## Table of lattice parameter b and mean nearest-neighbour distance for crystals of space group P1 that contain carbon

The table below lists the lattice parameter b and mean nearest-neighbour distance of 8 crystals of space group P1 that contain carbon, calculated with PBEsol in GPAW. No calculation was needed for the mean atomic mass, which is given by the formula.

| crystal | b (Å) | mean nearest-neighbour distance (Å) | mean atomic mass (u) |
|---|---|---|---|
| Si6Ge3Sn2C | 6.70 | 2.22 | 52.99 |
| Si4GeC3 | 6.26 | 1.85 | 27.63 |
| Si2GeC | 6.06 | 2.03 | 35.20 |
| Ta2NbW3C5 | 5.37 | 2.12 | 96.94 |
| Ta4Nb2CN2 | 5.30 | 2.15 | 105.52 |
| SiGeSnPb2C3 | 5.28 | 2.10 | 83.73 |
| Ta3Al2SiC5 | 5.27 | 2.05 | 62.27 |
| SiGe2CN4O2 | 5.13 | 1.58 | 27.34 |

The mean nearest-neighbour distance and the mean atomic mass broadly follow each other in this table: where one is larger, the other is mostly higher. Compare Si6Ge3Sn2C and Ta2NbW3C5: Si6Ge3Sn2C has a larger mean nearest-neighbour distance, 2.22 Å against 2.12 Å, and still its mean atomic mass of 52.99 u is lower than the 96.94 u of Ta2NbW3C5. At the top of the range in mean nearest-neighbour distance sits Si6Ge3Sn2C with 2.22 Å, and at the bottom SiGe2CN4O2 with 1.58 Å.